Calculated formation energy, band gap on the k-point mesh and lattice parameter a of crystals of space group P-31c

For 7 crystals of space group P-31c, the formation energy, band gap on the k-point mesh and lattice parameter a were calculated with PBE+U using VASP. The results are collected in the following table. Zero stands for any gap under 0.1 eV.

| crystal | formation energy (eV/atom) | gap on the k-point mesh (eV) | a (Å) |
|---|---|---|---|
| LiCrCoF6 | -2.862 | 3.5 | 5.07 |
| CrTlPbF6 | -2.688 | 3.0 | 6.19 |
| LiFeHgF6 | -2.478 | 2.9 | 5.25 |
| SmCrTeO6 | -2.527 | 2.7 | 5.21 |
| TbVSeO6 | -2.356 | 1.3 | 5.14 |
| VAgHgF6 | -2.249 | 0.7 | 5.82 |
| Mn2Ag2B2O7 | -1.770 | 0.0 | 5.11 |

The highest formation energy in the table belongs to Mn2Ag2B2O7 (-1.770 eV/atom), the lowest to LiCrCoF6 (-2.862 eV/atom). Across the table, the formation energy tends to decrease as the band gap on the k-point mesh increases, though not in every case. Not every pair follows the trend, however. LiFeHgF6 has a larger band gap on the k-point mesh than SmCrTeO6, with 2.9 eV compared with 2.7 eV, but its formation energy of -2.478 eV/atom is higher than the -2.527 eV/atom of SmCrTeO6. Averaged over the 3 crystals that contain chromium, the formation energy is -2.692 eV/atom. For the others, the average is -2.213 eV/atom.

It should be borne in mind that these calculations do not show whether every crystal listed can be made. Some are known only as hypothetical structures.